### Calculated mean nearest-neighbour distance and work function for films with (001) faces

The table below gives mean nearest-neighbour distance and work function for 7 films with (001) faces, all calculated with PBEsol using SIESTA.

<table>
<tr><th>crystal</th><th>crystal structure</th><th>film</th><th>mean nearest-neighbour distance (Å)</th><th>work function (eV)</th></tr>
<tr><td>In(001)</td><td>–</td><td>13 Å, In at the surface</td><td>3.185</td><td>3.7</td></tr>
<tr><td>Mg3Zn2Cd(001)</td><td>–</td><td>14 Å, Cd at the surface</td><td>2.765</td><td>3.9</td></tr>
<tr><td>Zr2AlPt(001)</td><td>–</td><td>8 Å, Al at the surface</td><td>2.737</td><td>3.9</td></tr>
<tr><td>Pd(001)</td><td>fcc</td><td>7.8 Å</td><td>2.716</td><td>5.1</td></tr>
<tr><td>TaW3Mo2(001)</td><td>–</td><td>13 Å, Ta at the surface</td><td>2.696</td><td>4.5</td></tr>
<tr><td>WMo(001)</td><td>–</td><td>13 Å, Mo at the surface</td><td>2.675</td><td>4.5</td></tr>
<tr><td>VNiPt(001)</td><td>C2/c</td><td>6.4 Å</td><td>2.502</td><td>4.9</td></tr>
</table>

As a rule, the larger the mean nearest-neighbour distance, the smaller the work function, although the trend is not strict. Pd(001) does not fit the trend. Compared with WMo(001), its mean nearest-neighbour distance is larger (2.716 Å against 2.675 Å), while its work function is larger (5.1 eV against 4.5 eV).